## Computed volume per atom and minimum direct gap for a set of crystals that contain oxygen

The following table holds the volume per atom and minimum direct gap of 10 crystals that contain oxygen. The values come from calculations in VASP with r2SCAN+SOC.

| crystal | volume per atom (Å³) | minimum direct gap (eV) |
|---|---|---|
| BaSr3O4 (Pm-3m) | 18.36 | 2.8 |
| Sr3CdO4 (Pm-3m) | 16.22 | 1.1 |
| Sr3MgO4 (Pm-3m) | 15.73 | 2.7 |
| NaCNO (R3m) | 13.83 | 5.2 |
| TiGeO3 (P4mm) | 12.56 | 2.9 |
| CaTiO3 (P4mm) | 11.67 | 3.2 |
| GaInO3 (R32) | 11.21 | 2.5 |
| ZrO2 (fluorite) | 10.99 | 4.3 |
| HfO2 (fluorite) | 10.62 | 4.3 |
| TiO2 (fluorite) | 9.22 | 2.2 |

No consistent trend connects the volume per atom with the minimum direct gap here.